For 13 crystals that contain tantalum, I calculated the effective hole mass and minimum direct gap with r2SCAN in VASP 6.6.1. The results are in the table below. Before these calculations, the structures were relaxed with PBE. The mean atomic mass in the table is not a result of the calculations. It follows directly from the formula.

```
crystal	hole mass (mₑ)	minimum direct gap (eV)	mean atomic mass (u)
ScTaSi2O8 (I-4m2)	2.53	4.3	34.2
YTaSi2O8 (I-4m2)	2.48	3.9	37.8
NaLiTaNbO6 (R3)	3.06	3.6	40.0
Y6TaNbO14 (C2/m)	1.76	3.5	46.9
ScTaO4 (Cmmm)	2.15	3.0	48.3
ScTaO4 (P-4m2)	1.29	3.3	48.3
MgTa2SnO8 (Amm2)	1.52	2.8	52.7
TaSbO5 (Pm)	2.07	2.2	54.7
YTaO4 (P-4m2)	1.41	3.2	55.6
YTaO4 (I4_1md)	2.14	4.0	55.6
LuTaO4 (I-4m2)	2.95	3.5	70.0
TaAlPb2O6 (Pmm2)	0.53	1.9	71.8
NaLiTa2Se6 (R3)	0.62	0.9	86.6
```

In the table, ScTaSi2O8 has the largest minimum direct gap and NaLiTa2Se6 the smallest minimum direct gap, with values of 4.3 eV and 0.9 eV respectively. There is a general tendency for the effective hole mass to be larger where the minimum direct gap is larger.

An exception can be seen in ScTaO4 (P-4m2), whose minimum direct gap (3.3 eV) is larger than that of TaSbO5 (2.2 eV), while its effective hole mass (1.29 mₑ) is smaller than that of TaSbO5 (2.07 mₑ). Of the crystals in the table, 4 contain yttrium. Their mean minimum direct gap is 3.6 eV, while that of the others is 2.8 eV.